This table gives calculated values of density and volume per atom for 18 crystals of space group Pa-3. The calculations were done with r2SCAN in VASP 6.6.1. Bear in mind that the mean atomic mass needs no calculation of this kind, since it comes straight from the formula.

| crystal | density (g/cm³) | mean atomic mass (u) | volume per atom (Å³) |
|---|---|---|---|
| SnSe2O6 | 4.44 | 41.41 | 15.49 |
| MgO2 | 3.33 | 18.77 | 9.37 |
| TiTe2 | 6.06 | 101.02 | 27.70 |
| NiAs2 | 7.30 | 69.51 | 15.81 |
| OsSe2 | 10.81 | 116.06 | 17.82 |
| SnTe2 | 5.65 | 124.64 | 36.64 |
| PdP2 | 5.92 | 56.12 | 15.75 |
| CuS2 | 4.38 | 42.56 | 16.12 |
| CoAs2 | 7.43 | 69.59 | 15.55 |
| HfO2 | 10.32 | 70.16 | 11.29 |
| VTe2 | 6.49 | 102.05 | 26.10 |
| AlHO2 | 3.71 | 15.00 | 6.71 |
| HfTe2 | 8.06 | 144.56 | 29.78 |
| CdP2 | 4.49 | 58.12 | 21.52 |
| GeP2 | 4.22 | 44.86 | 17.67 |
| SiN2 | 4.25 | 18.70 | 7.30 |
| RhTe2 | 8.66 | 119.37 | 22.89 |
| ZnO2 | 5.56 | 32.46 | 9.70 |

There is a tendency here: the larger the volume per atom, the higher the mean atomic mass. It does not hold for every pair. Compared with HfO2, CuS2 has the larger volume per atom (16.12 Å³ against 11.29 Å³), yet its mean atomic mass of 42.56 u is lower than the 70.16 u of HfO2. The largest volume per atom in this table is that of SnTe2, 36.64 Å³, while the smallest is that of AlHO2, 6.71 Å³. Compare OsSe2 with GeP2. Their volume per atom is almost identical, at 17.82 Å³ and 17.67 Å³, yet the mean atomic mass is 116.06 u for OsSe2 and 44.86 u for GeP2.